Below are 10 crystals of space group P3m1 with their elastic constant C13, volume per atom and elastic constant C33. I computed every value in UPET 0.3.1 at the PET-OMat-S level.

| crystal | C13 (GPa) | volume per atom (Å³) | C33 (GPa) |
|---|---|---|---|
| MnCoNi | -12.07 | 10.6 | 289 |
| MgCdHgS3 | 36.15 | 25.4 | 85 |
| Mg5HgS6 | 37.76 | 23.7 | 81 |
| MgGa2AgGe2 | 49.53 | 19.7 | 53 |
| ZrSi5C6 | 60.78 | 11.4 | 450 |
| AlCu7Ag8 | 71.94 | 15.2 | 172 |
| V3Al2WC2 | 109.67 | 12.4 | 305 |
| V8Al2C3N3 | 126.19 | 10.4 | 381 |
| HfNbAlN3 | 166.64 | 10.5 | 433 |
| ZrNb4AlN6 | 219.05 | 10.8 | 397 |

I find the largest volume per atom for MgCdHgS3 (25.4 Å³) and the smallest volume per atom for V8Al2C3N3 (10.4 Å³). Most crystals with a higher elastic constant C33 come out with a smaller volume per atom. Against this tendency, the volume per atom of ZrSi5C6 (11.4 Å³) is larger than that of V8Al2C3N3 (10.4 Å³), although ZrSi5C6 has a higher elastic constant C33 (450 GPa against 381 GPa).